## Computed volume per atom, formation energy and Debye temperature across crystals of three elements

The table lists volume per atom, formation energy and Debye temperature for 6 crystals of three elements, calculated with PBEsol+SOC in the unnamed code. The mean atomic mass is not a calculated result. It follows from the formula.

| crystal | structure | volume per atom (Å³) | formation energy (eV/atom) | elastic Debye temperature (K) | mean atomic mass (u) |
|---|---|---|---|---|---|
| CsMgBi | P4/nmm | 37.5 | −0.51 | 135.7 | 122.06 |
| KMgBi | P4/nmm | 33.2 | −0.48 | 171.7 | 90.79 |
| InAuTe2 | I-42d | 32.5 | −0.16 | 155.0 | 141.75 |
| GaAuTe2 | I-42d | 29.4 | −0.16 | 179.8 | 130.47 |
| LiMgBi | half-Heusler | 22.9 | −0.28 | 192.7 | 80.08 |
| MgCuBi | half-Heusler | 21.3 | −0.11 | 234.3 | 98.94 |

Of all entries, MgCuBi has the highest Debye temperature, 234.3 K, and CsMgBi the lowest, 135.7 K. Sorting by Debye temperature roughly reverses the order by volume per atom: the higher the Debye temperature, the smaller the volume per atom, on the whole. Not every pair follows the rule. The Debye temperature of KMgBi is higher than that of InAuTe2, 171.7 K against 155.0 K, yet its volume per atom, 33.2 Å³, is larger than that of InAuTe2, 32.5 Å³.